**Crystals of space group C2/c: mean nearest-neighbour distance, formation energy and density**

I calculated the mean nearest-neighbour distance, formation energy and density of 14 crystals of space group C2/c with SevenNet-l3i5+D3(BJ), using SevenNet, and the values are collected in the table below. The mean atomic mass is not something I calculated. It follows directly from the formula.

```
crystal,mean nearest-neighbour distance (Å),formation energy (eV/atom),mean atomic mass (u),density (g/cm³)
Li2CO3,1.496,-1.9564,12.3,2.1
NaMgBO3,1.684,-2.4891,17.7,3.0
MgSiO3,1.704,-2.8771,20.1,3.1
NaCaBO3,1.733,-2.6098,20.3,2.8
NaZnBO3,1.690,-1.9483,24.5,4.0
MgZnO2,2.115,-2.1021,30.4,5.2
NaCdBO3,1.726,-1.8408,32.4,4.5
GeO2,1.745,-1.6074,34.9,3.8
Sr2ScNbO6,2.137,-3.1729,40.9,5.1
ScTaO4,1.947,-3.1896,48.3,7.2
Sr2ScTaO6,2.130,-3.2989,49.7,6.2
Sr2ScBiO6,2.195,-2.5417,52.5,6.2
YTaO4,1.973,-3.3060,55.6,7.5
Ta2O5,1.906,-2.8386,63.1,8.6
```

As far as I can see, mean atomic mass and density tend to rise together here. One case that goes against this is GeO2 and MgZnO2: GeO2 has the higher mean atomic mass of the two (34.9 u against 30.4 u), yet its density of 3.8 g/cm³ is lower than the 5.2 g/cm³ of MgZnO2.

I should explain why GeO2 is less dense than MgZnO2 when its atoms are heavier. Its volume per atom is 15.2 Å³, compared with 9.7 Å³ for MgZnO2, and that outweighs the extra mass. For the 4 crystals that contain tantalum I get a mean density of 7.4 g/cm³, against 4.0 g/cm³ for all the others. The density ranges from 2.1 g/cm³ for Li2CO3 up to 8.6 g/cm³ for Ta2O5. Calculations of this kind do not tell us whether all of these crystals can actually be made, and some of them exist only on paper.